### A table of computed shear modulus, elastic constant C44 and transverse speed of sound for crystals that contain silver

This table gives computed shear modulus, elastic constant C44 and transverse speed of sound for 12 crystals that contain silver. The calculations used PET-OMat-S as implemented in UPET.

```
crystal,shear modulus (GPa),C44 (GPa),transverse speed of sound (km/s)
MnAl2Ag (P4/mmm),57.7,50.80,3.1
Ti3Co4Ag (R-3m),50.1,45.21,2.6
FeAgPd6 (P4/mmm),49.5,77.02,2.1
CoCuAg (P3m1),44.4,36.50,2.2
TaAl2Ag (I4/mmm),44.0,34.94,2.3
Al2Cu5Ag (R-3m),30.8,31.38,2.0
CuAg2O2 (R-3m),21.9,8.53,1.6
Ga2Cu3Ag (P3m1),21.2,21.17,1.6
Y4InAgHg2 (R-3m),21.0,19.80,1.6
BeAg2SnS4 (I-4),20.9,25.02,2.1
NiAgAsBr (R3m),12.9,10.96,1.4
Ag3PTe4 (I-42m),11.4,17.59,1.4
```

A higher shear modulus usually goes with a higher transverse speed of sound in this set. CuAg2O2 and BeAg2SnS4 run against this trend. CuAg2O2 has the higher shear modulus (21.9 GPa against 20.9 GPa). Yet its transverse speed of sound is lower (1.6 km/s against 2.1 km/s). We separate the 3 crystals that contain aluminium from the rest. Their mean transverse speed of sound is 2.5 km/s, against 1.8 km/s for the others.